### Table of electron affinity and ionisation energy for sheets that contain selenium

For 9 sheets that contain selenium I computed the electron affinity and ionisation energy with revPBE. The calculations were carried out in VASP 6.6.1, and the table summarizes the results. All calculations start from structures that I relaxed previously with PBE.

\begin{tabular}{lrr}
\hline
crystal & electron affinity (eV) & ionisation energy (eV) \\
\hline
Ge8Te5Se3 & 3.2 & 4.210 \\
Ge4TeSe3 & 3.2 & 4.321 \\
Zr2PtSnSe8 & 5.1 & 5.519 \\
Ge2TeSe & 3.2 & 4.243 \\
GaSe & 3.6 & 5.502 \\
HfSnSeS3 & 6.1 & 6.358 \\
GeSe & 3.3 & 4.419 \\
Ga2TeSe & 3.7 & 5.215 \\
GeSnSe4 & 5.4 & 5.722 \\
\hline
\end{tabular}

I observe a general tendency for the ionisation energy to be higher in crystals whose electron affinity is larger, with some exceptions. The trend breaks down for Ga2TeSe relative to GaSe. Its electron affinity is larger, at 3.7 eV against 3.6 eV, but its ionisation energy is lower, at 5.215 eV against 5.502 eV. The mean electron affinity is 5.5 eV among the 3 crystals that contain tin and 3.4 eV among those that do not.